# Point defects in crystals that contain bismuth, calculated distance to the site's neighbours and change in volume per atom

For 10 point defects in crystals that contain bismuth, the distance to the site's neighbours and change in volume per atom were computed at the rVV10 level in the unnamed code and are listed here.

| crystal | crystal structure | defect | mean distance to neighbours (Å) | change in volume (%) |
|---|---|---|---|---|
| BiTe | P-3m1 | Cl-doped, cell of 36 atoms | 3.0874 | −0.2 |
| Bi2S2O | P4/nmm | 25% P | 2.6436 | 1.7 |
| GeBi2Sb2Se7 | P3m1 | Pb-doped, cell of 36 atoms | 3.0821 | 0.0 |
| GeBiSb3Te7 | P3m1 | Ga-doped, cell of 48 atoms | 3.0838 | −0.3 |
| Bi4Sb2Te9 | C2/m | Sn-doped, cell of 30 atoms | 3.1854 | −0.3 |
| Bi4Se3S3 | Pm | In-doped, cell of 40 atoms | 3.1070 | 0.3 |
| Pb2Bi2Te5 | P-3m1 | Al-doped, cell of 36 atoms | 2.6543 | −0.3 |
| Bi4Se3 | R-3m | Cl-doped, cell of 28 atoms | 2.9961 | 0.4 |
| Bi3Te2S | P-3m1 | P-doped, cell of 48 atoms | 2.8015 | −1.1 |
| Bi3SbTe6 | R3m | Hf-doped, cell of 40 atoms | 2.9625 | −0.4 |

At the top of the range for change in volume per atom was Bi2S2O with 25% P with 1.7 %. At the bottom was P-doped Bi3Te2S with −1.1 %. No clear trend linked the change in volume per atom to the distance to the site's neighbours in this set of crystals. For the 6 crystals that contain tellurium, the mean change in volume per atom came to −0.4 %, compared with 0.6 % for the others.